Shear modulus, maximum zone-centre phonon frequency without LO shift and minimum optical phonon frequency of crystals of four elements

For 11 crystals of four elements, the shear modulus, maximum zone-centre phonon frequency without LO shift and minimum optical phonon frequency were computed at the PET-MAD-S 1.6 level in UPET and are listed here.

| crystal | structure | shear modulus (GPa) | max. phonon at Γ, no LO shift (cm⁻¹) | min. optical phonon at Γ (cm⁻¹) |
|---|---|---|---|---|
| CsTiTlBr6 | P3m1 | 5 | 247.5 | 20 |
| MgCd7Se2S6 | P3m1 | 15 | 368.8 | 19 |
| Ga2Tl2SeS3 | Pm | 19 | 338.5 | 43 |
| Cu2Ag3PdSn2 | Pm | 23 | 179.6 | 65 |
| CaZrAg2Pb2 | P-62m | 25 | 219.5 | 27 |
| ZnGeSbP | Pmm2 | 31 | 335.6 | 74 |
| TaWMo2C4 | P-6m2 | 75 | 738.0 | 87 |
| Hf3Ru3As2P | P-6 | 86 | 343.7 | 55 |
| YSc2Al2N5 | R-3m | 140 | 736.7 | 104 |
| HfTa2WC4 | R3m | 149 | 660.5 | 80 |
| ZrHfNb2N4 | P-6m2 | 178 | 664.6 | 103 |

There was a general trend in the table for the shear modulus to be higher when the minimum optical phonon frequency was higher. The trend did not hold for ZnGeSbP and Hf3Ru3As2P: ZnGeSbP had the higher minimum optical phonon frequency (74 cm⁻¹, against 55 cm⁻¹ for Hf3Ru3As2P), but its shear modulus, 31 GPa, was lower than that of Hf3Ru3As2P, 86 GPa. Of the crystals in the table, ZrHfNb2N4 had the highest shear modulus (178 GPa) and CsTiTlBr6 the lowest shear modulus (5 GPa).